We calculated band gaps for 12 crystals of space group Cmc2_1 with SCAN, using VASP 6.6.1, and put the results in the table below. The geometries come from an earlier relaxation with r2SCAN. The mean atomic mass is fixed by the formula alone and isn't an output of the calculations.

```
crystal	band gap (eV)	mean atomic mass (u)
ScTaO4	4.029	48.32
Pd2As	0.000	95.92
Ag5PS4	1.097	69.86
Cs2Te3	0.730	129.72
RbKS3	1.706	44.15
Si2N2O	5.564	20.04
TaMo3As4	0.000	96.06
Ag5SbS4	0.941	78.94
PdBi	0.000	157.70
MgZnCd2O4	0.947	47.31
Ni3PtSi4	0.000	60.44
TaAlO4	3.779	45.32
```

The 4 crystals that contain oxygen have a mean band gap of 3.580 eV, the rest 0.559 eV. Band gap and mean atomic mass mostly pull in opposite directions in this table. It doesn't hold for Cs2Te3 compared with Ni3PtSi4. Its band gap is larger (0.730 eV against 0.000 eV), yet its mean atomic mass, at 129.72 u, is higher than that of Ni3PtSi4, at 60.44 u.